# The work function and density of states near the Fermi level of films with (001) faces

The work function and density of states near the Fermi level of 12 films with (001) faces are shown below. They were computed with GPAW at the LDA level. The crystal structures had been relaxed with PBEsol before these calculations.

| crystal | crystal structure | film | work function (eV) | DOS within 0.2 eV of the Fermi level (states/eV per atom) |
|---|---|---|---|---|
| NbC(001) | rock salt | 6.7 Å | 3.9 | 0.40 |
| Ba2RuO4(001) | I4/mmm | 6.7 Å | 2.3 | 0.60 |
| MoP4(001) | C2/c | 10.8 Å | 5.1 | 0.30 |
| NiSi(001) | – | 11 Å, Ni at the surface | 4.7 | 0.37 |
| Al(001) | fcc | 6.0 Å | 4.5 | 0.38 |
| Ga2Cu(001) | P4/mmm | 5.8 Å | 4.7 | 0.48 |
| Sn9As2(001) | – | 9 Å, As at the surface | 4.4 | 0.62 |
| Pt2Mo(001) | – | 12 Å, Pt at the surface | 5.7 | 0.85 |
| CoNi2PtSi2Ge2(001) | – | 9 Å, Pt at the surface | 4.9 | 0.46 |
| TiSi(001) | – | 10 Å, Si at the surface | 4.3 | 0.85 |
| LiCoAs(001) | P4/nmm | 6.1 Å | 2.9 | 0.79 |
| Li(001) | fcc | 19.4 Å | 3.0 | 0.42 |

The density of states near the Fermi level does not follow the work function in any clear way here. Pt2Mo(001) has the largest work function in the table (5.7 eV). The smallest belongs to Ba2RuO4(001) (2.3 eV).